Calculations with AM05, carried out in VASP, give the density of states near the Fermi level and density of the 14 crystals that contain silicon listed below. The mean atomic mass in the table is not a result of the calculations but follows from the formula.

```
crystal,structure,DOS within 0.2 eV of the Fermi level (states/eV per atom),density (g/cm³),mean atomic mass (u)
Ta2SiGe,Immm,0.45,12.12,115.7
TaMoSi,P-62m,0.35,11.27,101.7
SiPbAs2,I-42d,0.04,6.57,96.3
Pd2SiGe,P4/mmm,0.43,8.92,78.4
CdIrSi3,I4mm,0.38,8.01,77.8
HfNiSi2,Pmn2_1,0.28,8.89,73.3
ZrNiSi2,Pmn2_1,0.29,6.12,51.5
SiGe,NiAs type,0.34,4.80,50.4
CaCu2Si2,I4/mmm,0.30,4.71,44.7
NiSi,Pnma,0.26,6.15,43.4
NiSi,P2_13,0.33,6.50,43.4
ZrTiSi4,F222,0.35,4.65,41.9
CrSi,P6_3/mmc,0.88,4.03,40.0
SiC,Cm,0.18,3.21,20.0
```

As far as this table shows, the density of states near the Fermi level cannot be told from the density. Of all the entries, CrSi reaches the highest density of states near the Fermi level and SiPbAs2 the lowest density of states near the Fermi level, at 0.88 states/eV per atom and 0.04 states/eV per atom respectively.